Computed density of states near the Fermi level and Debye temperature for a set of crystals of space group P6/mmm

Here we look at 8 crystals of space group P6/mmm. For each of them the table gives the density of states near the Fermi level and Debye temperature, calculated with LDA in GPAW 26.7.0.

```
crystal  DOS within 0.2 eV of the Fermi level (states/eV per atom)  elastic Debye temperature (K)
LuB2                                                          0.29                            646
YB2                                                           0.33                            813
LaCu2                                                         0.59                            205
TaB2                                                          0.31                            674
Zr                                                            0.96                            298
ScB2                                                          0.31                           1141
Hf                                                            0.80                            255
Li2Zn                                                         0.38                            361
```

The Debye temperature ranges from 205 K for LaCu2 to 1141 K for ScB2. The density of states near the Fermi level and the Debye temperature tend to move in opposite directions: where the density of states near the Fermi level is higher, the Debye temperature is mostly lower. We should not read too much into this tendency. For YB2 the density of states near the Fermi level is 0.33 states/eV per atom and for LuB2 it is 0.29 states/eV per atom, so YB2 has the higher density of states near the Fermi level. Its Debye temperature, however, is higher, at 813 K against 646 K. The mean Debye temperature is 818 K for the 4 crystals that contain boron, and 280 K for those that do not.